## Calculated lattice parameter a, elastic constant C33, shear modulus and elastic constant C44 of crystals of space group P3m1 that contain antimony

The table below lists the lattice parameter a, elastic constant C33, shear modulus and elastic constant C44 of 13 crystals of space group P3m1 that contain antimony, all of which I calculated with PBE in CP2K.

| crystal | a (Å) | C33 (GPa) | shear modulus (GPa) | C44 (GPa) |
|---|---|---|---|---|
| InSbAsN | 4.1974 | 113.76 | 19 | 22.29 |
| GaIn2Sb2N | 4.2137 | 94.95 | 20 | 19.91 |
| In4Sb2AsP | 4.5017 | 87.04 | 21 | 18.10 |
| GaIn2Sb3 | 4.6111 | 77.35 | 21 | 19.21 |
| InAlSb2 | 4.5536 | 88.65 | 23 | 19.18 |
| GaIn2Sb2P | 4.4467 | 90.64 | 24 | 22.27 |
| Al2InSb3 | 4.5033 | 89.88 | 26 | 22.81 |
| GaAlSb2 | 4.3990 | 100.36 | 28 | 22.48 |
| AlGa2Sb3 | 4.4135 | 91.57 | 29 | 25.60 |
| AlGaSbAs | 4.2390 | 116.07 | 31 | 26.27 |
| Al2SbAs | 4.2246 | 121.61 | 33 | 27.18 |
| Al2InSbP2 | 4.1749 | 124.27 | 34 | 29.14 |
| Al3SbAs2 | 4.1712 | 121.50 | 35 | 30.99 |

In general I found that a higher shear modulus goes together with a higher elastic constant C44, but not in every case. An example that breaks the pattern is InAlSb2 compared with InSbAsN. Its shear modulus (23 GPa) is higher than that of InSbAsN (19 GPa), and still its elastic constant C44 (19.18 GPa) is lower than the 22.29 GPa of InSbAsN. I found the highest shear modulus for Al3SbAs2, at 35 GPa, while the lowest belongs to InSbAsN, at 19 GPa.